This table collects 15 point defects in crystals that contain gallium. Their distance to the site's neighbours and change in volume per atom were calculated with VASP at the PBEsol level.

```
crystal     crystal structure                                                                defect  mean distance to neighbours (Å)  change in volume (%)
AlGa2P3                  P3m1                                                              12.5% Si                             2.29                -0.767
GaInSb2                    C2                                                              16.7% Se                             2.68                -0.616
Al2GaN3                Cmc2_1                                            Si-doped, cell of 24 atoms                             1.78                -0.275
AlGaPN                     Pm                                             C-doped, cell of 32 atoms                             2.01                -0.270
Nb3Ga                   Pm-3n                                            Zn-doped, cell of 32 atoms                             2.86                -0.091
GaInO3                    R3c                                                                25% Mo                             2.10                -0.049
AlGa5As4P2                 Pm                                                                25% Ge                             2.44                 0.223
GaAlP2                    R3m  As-doped, −2.4% biaxial strain in the (0001) plane, cell of 32 atoms                             2.39                 0.370
Al2GaP2N                 P3m1                                            Ge-doped, cell of 24 atoms                             2.21                 0.928
GaAlN2                  P-4m2                                                                25% Ge                             1.93                 0.987
GaIn2N3                P6_3mc                                                               16.7% C                             2.13                 1.165
Ga5As4P                   R3m                                            Sn-doped, cell of 40 atoms                             2.57                 1.816
Ga2CuSiN4               P-6m2                                            Sb-doped, cell of 32 atoms                             2.06                 3.361
Cr3Ga                   Pm-3n                                                                25% Hg                             2.65                 3.837
Al2GaInO6                  Cm                                             P-doped, cell of 30 atoms                             2.32                 6.154
```

Of all entries, Si-doped Al2GaN3 has the smallest distance to the site's neighbours and Zn-doped Nb3Ga the largest, at 1.78 Å and 2.86 Å respectively. The distance to the site's neighbours does not follow the change in volume per atom in any obvious pattern within this set. If you split the table, the 6 crystals that contain nitrogen come to a mean distance to the site's neighbours of 2.02 Å, compared with 2.48 Å for the rest.